**Elastic constant C12, volume per atom, maximum zone-centre phonon frequency without LO shift and Debye temperature of crystals of space group P6_3/mmc**

We begin with a table of 15 crystals of space group P6_3/mmc and their elastic constant C12, volume per atom, maximum zone-centre phonon frequency without LO shift and Debye temperature. The values come from calculations with SevenNet-0, carried out in SevenNet.

```
crystal    C12 (GPa)  volume per atom (Å³)  max. phonon at Γ, no LO shift (cm⁻¹)  elastic Debye temperature (K)
V2Mo             201                 14.19                                   304                         256.31
ScAlCd4O7         94                 14.38                                   602                         292.71
LiTaTe2           44                 23.23                                   226                         178.80
Zr2GaC            81                 17.40                                   494                         333.42
Hf2GaC            78                 16.69                                   523                         280.51
Ni2Mo            190                 12.13                                   402                         387.72
KLaO2             66                 22.28                                   461                         311.76
Zn2Ga2O5         150                 11.38                                   626                         421.58
Mg4ScAlO7        108                 11.62                                   731                         630.74
Ni2AuSn3          82                 19.31                                   200                         193.70
Nb3Al3C5         175                 11.59                                   770                         626.79
TiMo2N           228                 13.14                                   558                         323.54
Cu2AuSn3          74                 20.65                                   191                         162.84
Mn2Mo            189                 12.37                                   296                         319.37
Zn2In2O5         145                 13.48                                   642                         365.95
```

Among the crystals in the table, TiMo2N has the highest elastic constant C12 (228 GPa), and LiTaTe2 has the lowest elastic constant C12 (44 GPa). If we compare the elastic constant C12 with the volume per atom, we see a general tendency for a higher elastic constant C12 to come with a smaller volume per atom. V2Mo and Mg4ScAlO7 are one example that goes against this tendency. V2Mo has the higher elastic constant C12 (201 GPa against 108 GPa), but its volume per atom is larger: 14.19 Å³ against 11.62 Å³. A further exception is TiMo2N compared with Zn2Ga2O5: its elastic constant C12 is higher (228 GPa against 150 GPa), yet its volume per atom is larger (13.14 Å³ against 11.38 Å³). The mean elastic constant C12 is 202 GPa for the 4 crystals that contain molybdenum, and 100 GPa for those that do not.